The table listed the ionisation energy, surface energy, band gap and electron affinity of 10 films with (100) faces, calculated with r2SCAN in the unnamed code.

```json
[
  {"crystal": "Sr2ZnCu2S2O2(100)", "crystal structure": "I4/mmm", "film": "6.0 Å", "ionisation energy (eV)": 3.8, "surface energy (J/m²)": 0.9, "band gap (eV)": 0.7, "electron affinity (eV)": 3.104},
  {"crystal": "LaBiTeO2(100)", "crystal structure": "I4mm", "film": "6.1 Å", "ionisation energy (eV)": 4.6, "surface energy (J/m²)": 0.9, "band gap (eV)": 0.4, "electron affinity (eV)": 4.199},
  {"crystal": "LiLaTiO4(100)", "crystal structure": "P4/nmm", "film": "9.4 Å", "ionisation energy (eV)": 5.2, "surface energy (J/m²)": 1.0, "band gap (eV)": 2.7, "electron affinity (eV)": 2.436},
  {"crystal": "LaHS(100)", "crystal structure": "P4/nmm", "film": "4.1 Å", "ionisation energy (eV)": 5.6, "surface energy (J/m²)": 0.8, "band gap (eV)": 2.9, "electron affinity (eV)": 2.706},
  {"crystal": "Ag3PSe4(100)", "crystal structure": "Pmn2_1", "film": "7.8 Å", "ionisation energy (eV)": 5.7, "surface energy (J/m²)": 0.3, "band gap (eV)": 1.8, "electron affinity (eV)": 3.883},
  {"crystal": "Rb2SiI5Br(100)", "crystal structure": "I4mm", "film": "15.8 Å", "ionisation energy (eV)": 6.0, "surface energy (J/m²)": 0.1, "band gap (eV)": 0.7, "electron affinity (eV)": 5.243},
  {"crystal": "HfO2(100)", "crystal structure": "P4_2/nmc", "film": "3.5 Å", "ionisation energy (eV)": 6.4, "surface energy (J/m²)": 1.1, "band gap (eV)": 4.5, "electron affinity (eV)": 1.963},
  {"crystal": "LaTaO4(100)", "crystal structure": "I-4m2", "film": "4.0 Å", "ionisation energy (eV)": 6.8, "surface energy (J/m²)": 0.5, "band gap (eV)": 4.6, "electron affinity (eV)": 2.219},
  {"crystal": "ZrO2(100)", "crystal structure": "Pca2_1", "film": "10.5 Å", "ionisation energy (eV)": 7.6, "surface energy (J/m²)": 1.5, "band gap (eV)": 4.0, "electron affinity (eV)": 3.586},
  {"crystal": "MgSb2O6(100)", "crystal structure": "P4_2/mnm", "film": "4.7 Å", "ionisation energy (eV)": 8.4, "surface energy (J/m²)": 1.5, "band gap (eV)": 2.4, "electron affinity (eV)": 6.022}
]
```

The largest band gap was calculated for LaTaO4(100), at 4.6 eV, and the smallest band gap for LaBiTeO2(100), at 0.4 eV. The table showed a tendency for crystals of larger band gap to have a smaller electron affinity. An exception was MgSb2O6(100): its band gap of 2.4 eV was larger than the 0.7 eV of Sr2ZnCu2S2O2(100), yet its electron affinity, 6.022 eV, was larger than that of Sr2ZnCu2S2O2(100), 3.104 eV.